Calculated minimum direct gap and width of the top valence band of crystals that contain magnesium

Using the unnamed code with PBE, the minimum direct gap and width of the top valence band were calculated for 9 crystals that contain magnesium, and the results are gathered in the table.

| crystal | minimum direct gap (eV) | top valence band width (eV) |
|---|---|---|
| MgAl2O4 (spinel) | 5.14 | 0.33 |
| KMgF3 (cubic perovskite) | 7.28 | 0.52 |
| MgTe (zinc blende) | 2.33 | 1.39 |
| MgO (rock salt) | 4.46 | 1.71 |
| MgS (rock salt) | 3.60 | 2.31 |
| MgSe (rock salt) | 2.40 | 2.46 |
| Mg3Sb2 (P-3m1) | 1.02 | 2.47 |
| Mg2Si (Fm-3m) | 1.84 | 2.63 |
| Mg2Ge (antifluorite) | 0.95 | 2.65 |

There is a general trend for the width of the top valence band to be smaller where the minimum direct gap is larger. Not every crystal follows this pattern. Compare MgS and MgTe, whose minimum direct gap values are 3.60 eV and 2.33 eV, respectively. Although the minimum direct gap of MgS is larger, its width of the top valence band (2.31 eV) is larger than that of MgTe (1.39 eV). When a single element is replaced by the next heavier member of its group, the width of the top valence band increases each time (MgO 1.71 eV, MgS 2.31 eV, MgSe 2.46 eV). At one end of the range sits Mg2Ge, with a width of the top valence band of 2.65 eV. At the other end is MgAl2O4, with 0.33 eV.